Computed minimum direct gaps of crystals of two elements

This table holds minimum direct gaps of 15 crystals of two elements. None of it is measured. I calculated everything with LDA in SIESTA. The structures were relaxed beforehand with PBE. The mean atomic mass column comes straight from the formula.

| crystal | minimum direct gap (eV) | mean atomic mass (u) |
|---|---|---|
| Ga2O3 (Ia-3) | 2.24 | 37.5 |
| Al2O3 (R-3) | 5.60 | 20.4 |
| Al2O3 (Pna2_1) | 4.74 | 20.4 |
| Si7Ge (P-43m) | 0.31 | 33.7 |
| SiO2 (Ima2) | 6.68 | 20.0 |
| Ta2O5 (Pbam) | 2.73 | 63.1 |
| ZrC (R3m) | 0.70 | 51.6 |
| Si3C (R3) | 0.80 | 24.1 |
| Sr2Si (Pnma) | 0.28 | 67.8 |
| Na2O (Pnma) | 1.65 | 20.7 |
| SiC (R3m) | 3.20 | 20.0 |
| HgTe (P3_221) | 0.55 | 164.1 |
| Y2O3 (R-3c) | 4.46 | 45.2 |
| Si5Ge (Imm2) | 0.99 | 35.5 |
| SiGe (Cm) | 0.82 | 50.4 |

Crystals with a higher mean atomic mass mostly have a smaller minimum direct gap. Compare Ta2O5 and Si7Ge. The mean atomic mass of Ta2O5 is higher (63.1 u against 33.7 u), but its minimum direct gap, 2.73 eV, is larger than that of Si7Ge, 0.31 eV.

A further case is Y2O3 and Si3C. Y2O3 has a higher mean atomic mass than Si3C (45.2 u vs. 24.1 u), while its minimum direct gap is larger (4.46 eV vs. 0.80 eV). Al2O3 (R-3) and Na2O have nearly the same mean atomic mass, 20.4 u and 20.7 u, but clearly different minimum direct gaps: 5.60 eV and 1.65 eV. The minimum direct gap is largest for SiO2, with 6.68 eV, and smallest for Sr2Si, with 0.28 eV. The 7 crystals that contain oxygen have a mean minimum direct gap of 4.01 eV. The others average 0.96 eV.